The table lists the band gaps of 20 crystals that contain oxygen, calculated with LDA in SIESTA. The crystal structures used here had previously been relaxed with r2SCAN. Unlike the other columns, the mean atomic mass is determined by the formula alone and was not calculated. Calculations of this kind do not show whether all of these crystals can be made, and some of them exist only on paper.

```
crystal     structure  mean atomic mass (u)  band gap (eV)
ZnGa4CdO8       F-43m                    42           2.03
Sr2ZrSnO6       Fm-3m                    48           4.03
Zr3HfO8          R-3m                    48           3.24
CaPd4O8          R-3m                    46           0.00
Sr2CdWO6         I4/m                    57           3.04
CaRuO3           Cmcm                    38           0.00
Ba3ZrTi2O9       Amm2                    50           2.04
LiTi2O4        spinel                    24           0.00
GeC3O8             C2                    20           4.24
Ca2Co2O5         Pbam                    31           0.00
Ca2ZrSnO6        I4/m                    39           3.96
Sc2GaInO6          R3                    37           3.19
Ge2N2O         Cmc2_1                    38           2.78
TaNb3O8          Pmmm                    49           0.00
Zn2PdPtO4        R-3m                    62           0.00
Ba2ScTaO6       Fm-3m                    60           2.93
NbCrO4          I-4m2                    35           0.00
MgHg3O4          Pmmm                    86           0.00
SrCaHf2O6      P4/mmm                    58           3.54
Ba3MgNb2O9      P-3m1                    51           2.71
```

Separating the 3 crystals that contain strontium from the others gives mean band gaps of 3.54 eV and 1.60 eV, respectively. A comparison of the mean atomic mass and band gap columns reveals no consistent trend.